**Comparing distance to the site's neighbours, gap between filled and empty levels and change in volume per atom across point defects in crystals that contain oxygen**

Here, 11 point defects in crystals that contain oxygen are listed with their distance to the site's neighbours, gap between filled and empty levels and change in volume per atom. Each value was computed with PBEsol in VASP 6.6.1.

| crystal | crystal structure | defect | mean distance to neighbours (Å) | gap between filled and empty levels (eV) | change in volume (%) |
|---|---|---|---|---|---|
| ScPO4 | I4_1/amd | As-doped, cell of 36 atoms | 1.692 | 4.226 | 1.94 |
| MgZnO2 | P3m1 | 16.7% N | 2.000 | 0.000 | 0.21 |
| Al2O3 | C2/m | 5.56% N | 1.850 | 1.357 | 0.91 |
| SiO2 | P6_322 | Ge-doped, cell of 36 atoms | 1.730 | 5.132 | 0.47 |
| CsClO3 | P2_1/m | 25% Se | 1.677 | 0.727 | 0.50 |
| CaSeO4 | I4_1/a | In-doped, cell of 24 atoms | 2.364 | 0.000 | -0.98 |
| MgZnCdO3 | P2_1/m | Ga-doped, cell of 24 atoms | 2.116 | 0.000 | -0.57 |
| TaNbO5 | Pmc2_1 | N-doped, cell of 28 atoms | 2.071 | 0.666 | -0.22 |
| MgZnGeSnO6 | R3 | In-doped, cell of 40 atoms | 2.183 | 0.000 | 3.04 |
| Mg4Zn3O7 | R-3m | 11.1% Au | 2.340 | 0.182 | 2.34 |
| Ga2InCuO4 | P-6m2 | 25% As | 2.761 | 0.000 | 19.51 |

The distance to the site's neighbours and the gap between filled and empty levels seem to move in opposite directions. There may be exceptions to this. One exception can be seen when Mg4Zn3O7 with 11.1% Au is compared with MgZnO2 with 16.7% N. Mg4Zn3O7 with 11.1% Au has the larger distance to the site's neighbours, 2.340 Å against 2.000 Å. But its gap between filled and empty levels is larger, 0.182 eV against 0.000 eV. The tendency also fails for Ge-doped SiO2 and CsClO3 with 25% Se. Ge-doped SiO2 has a distance to the site's neighbours of 1.730 Å, while CsClO3 with 25% Se has 1.677 Å. So Ge-doped SiO2 has the larger distance to the site's neighbours. Its gap between filled and empty levels is larger, though, with 5.132 eV against 0.727 eV for CsClO3 with 25% Se. Of the crystals in the table, 4 contain magnesium. Their mean gap between filled and empty levels is 0.045 eV. The mean gap between filled and empty levels of all others is 1.730 eV. The distance to the site's neighbours of As-doped ScPO4 (1.692 Å) is almost equal to that of CsClO3 with 25% Se (1.677 Å). Yet the gap between filled and empty levels differs clearly, with 4.226 eV for As-doped ScPO4 and 0.727 eV for CsClO3 with 25% Se.